# Band gap, effective hole mass and effective electron mass of crystals that contain oxygen

We report band gap, effective hole mass and effective electron mass of 6 crystals that contain oxygen, all computed with rSCAN using VASP. The underlying crystal structures were obtained by relaxation with PBEsol.

```json
[
  {"crystal": "ScGa3O6 (R3)", "band gap (eV)": 4.0, "hole mass (mₑ)": 1.89, "electron mass (mₑ)": 0.33},
  {"crystal": "HfSnPb3O7 (I4mm)", "band gap (eV)": 2.4, "hole mass (mₑ)": 1.15, "electron mass (mₑ)": 0.50},
  {"crystal": "Sc2SO2 (P6_3/mmc)", "band gap (eV)": 2.4, "hole mass (mₑ)": 0.90, "electron mass (mₑ)": 0.79},
  {"crystal": "La5AlO9 (R3)", "band gap (eV)": 4.4, "hole mass (mₑ)": 4.87, "electron mass (mₑ)": 3.21},
  {"crystal": "HfSnO4 (Cmmm)", "band gap (eV)": 3.0, "hole mass (mₑ)": 1.69, "electron mass (mₑ)": 0.36},
  {"crystal": "SiGe2SnO8 (Pm)", "band gap (eV)": 2.4, "hole mass (mₑ)": 1.38, "electron mass (mₑ)": 0.28}
]
```

Crystals with a larger effective hole mass mostly have a larger band gap as well. The mean band gap is 2.6 eV for the 3 crystals that contain tin and 3.6 eV for all others.